## Crystals of the Cu3Au type: lattice parameter a and density

Using VASP with optB86b-vdW, the lattice parameter a and density were calculated for 10 crystals of the Cu3Au type, and the results are collected below. Mean atomic mass is included as a quantity fixed by the formula, independent of the calculations.

| crystal | a (Å) | mean atomic mass (u) | density (g/cm³) |
|---|---|---|---|
| TaCo3 | 3.609 | 89.4 | 12.642 |
| LuIn3 | 4.562 | 129.9 | 9.083 |
| Rh3Ru | 3.799 | 102.5 | 12.412 |
| YSn3 | 4.685 | 111.3 | 7.187 |
| ScGa3 | 4.083 | 63.5 | 6.200 |
| RhRu3 | 3.791 | 101.5 | 12.377 |
| FeNi3 | 3.512 | 58.0 | 8.891 |
| TaAg3 | 4.125 | 126.1 | 11.941 |
| Cu3Pd | 3.688 | 74.3 | 9.835 |
| FePt3 | 3.887 | 160.3 | 18.131 |

The table shows a tendency for lattice parameter a and mean atomic mass to increase together: where the lattice parameter a is larger, the mean atomic mass is mostly higher. YSn3 and FePt3 run against this tendency. The lattice parameter a of YSn3 is larger (4.685 Å against 3.887 Å), yet its mean atomic mass is lower (111.3 u against 160.3 u). The largest lattice parameter a in the table belongs to YSn3 (4.685 Å). The smallest belongs to FeNi3 (3.512 Å).